**Calculated minimum optical phonon frequency, density and lattice parameter c of crystals of space group C2/m that contain bromine**

For each of 7 crystals of space group C2/m that contain bromine, the table gives minimum optical phonon frequency, density and lattice parameter c. The values come from calculations with PET-OMat-S+D3(BJ), carried out in UPET 0.3.1.

```
crystal   min. optical phonon at Γ (cm⁻¹)  density (g/cm³)  c (Å)
Mg2SnBr6                             38.8             4.13  6.287
GaAgBr4                              41.5             5.12  6.935
CaCdBr4                              45.2             4.27  7.077
InAuBr4                             −50.4             5.93  7.204
ScAuBr4                             −42.5             5.33  7.225
GaAuBr4                             −73.9             5.64  7.265
NbBiBr8                              28.9             4.81  8.871
```

Crystals with a higher minimum optical phonon frequency tend to have a lower density. Against the trend, GaAgBr4, although its minimum optical phonon frequency (41.5 cm⁻¹) is higher than that of Mg2SnBr6 (38.8 cm⁻¹), has a density of 5.12 g/cm³, which is higher than the 4.13 g/cm³ of Mg2SnBr6. GaAuBr4 has the lowest minimum optical phonon frequency in the table, at −73.9 cm⁻¹. The highest minimum optical phonon frequency, 45.2 cm⁻¹, is found for CaCdBr4. Where a frequency in the table is negative, the mode is imaginary. This indicates that the structure, as given, is not stable.